Below are calculated values of the band gaps for 17 crystals that contain barium. The method throughout was HSEsol, run in VASP 6.6.1. These runs used structures relaxed previously with PBE. The mean atomic mass is not a calculated result. It follows directly from the formula.

```
crystal              band gap (eV)  mean atomic mass (u)
BaHfS3 (P6_3/mmc)              0.8                 82.40
BaHf2PbO6 (P4/mmm)             4.6                 79.75
Ba2LuNbO6 (Fm-3m)              4.3                 63.85
BaTiSnPbO6 (F-43m)             4.2                 60.71
Ba2HfMnO6 (P4/mmm)             0.0                 60.41
Ba2ScTaO6 (Pmm2)               2.6                 59.66
Ba3HfTi2O9 (P-3m1)             3.5                 55.35
BaSr2Sn3O9 (P4/mmm)            2.3                 54.18
Ba2TiSnO6 (Fm-3m)              4.2                 53.72
Ba3ZrTi2O9 (Pmm2)              3.5                 49.53
K2BaSi4 (Ima2)                 1.7                 46.84
BaTi2SnO6 (Pmm2)               2.9                 44.78
Ba2SrTi3O9 (P3m1)              3.8                 43.32
BaSrTi2O6 (Cm)                 3.7                 41.67
BaCaTi2O6 (Pmm2)               3.5                 36.91
BaMgTi2O6 (Pmm2)               4.2                 35.34
BaLi4N2 (I4_1/amd)             1.5                 27.59
```

No obvious pattern links the band gap of these crystals to their mean atomic mass. Band gap runs from 0.0 eV for Ba2HfMnO6 up to 4.6 eV for BaHf2PbO6. Not all of these crystals need exist outside calculations. Some are purely hypothetical, and these results say nothing about whether they can be made.